Calculated band gap and mean nearest-neighbour distance for crystals that contain oxygen

The table lists band gap and mean nearest-neighbour distance for 10 crystals that contain oxygen. All values were calculated with r2SCAN in VASP.

```
crystal             band gap (eV)  mean nearest-neighbour distance (Å)
CsNO (Amm2)                 0.000                               1.8980
BaNb2PbO6 (I4/mmm)          0.000                               2.2067
W2S5O (I4/mmm)              0.000                               2.1773
WTeO6 (Cmmm)                1.696                               1.8923
Sr2SiGeO6 (Pmma)            1.696                               1.9977
NbCrO4 (Cmcm)               1.973                               1.8655
LaLuIn2O6 (I-42m)           2.852                               2.1651
NaCdCO3F (P-6m2)            2.880                               1.7268
Si3GeO8 (P3m1)              5.478                               1.6107
HfAl2O5 (Cmcm)              5.856                               1.8760
```

On the whole, the band gap drops as the mean nearest-neighbour distance rises. LaLuIn2O6 and WTeO6 go against the tendency. The mean nearest-neighbour distance is larger for LaLuIn2O6, at 2.1651 Å against 1.8923 Å. Its band gap is still larger, at 2.852 eV against 1.696 eV. HfAl2O5 and NaCdCO3F are another exception. HfAl2O5 has the larger mean nearest-neighbour distance, at 1.8760 Å against 1.7268 Å. Yet its band gap is larger, at 5.856 eV against 2.880 eV.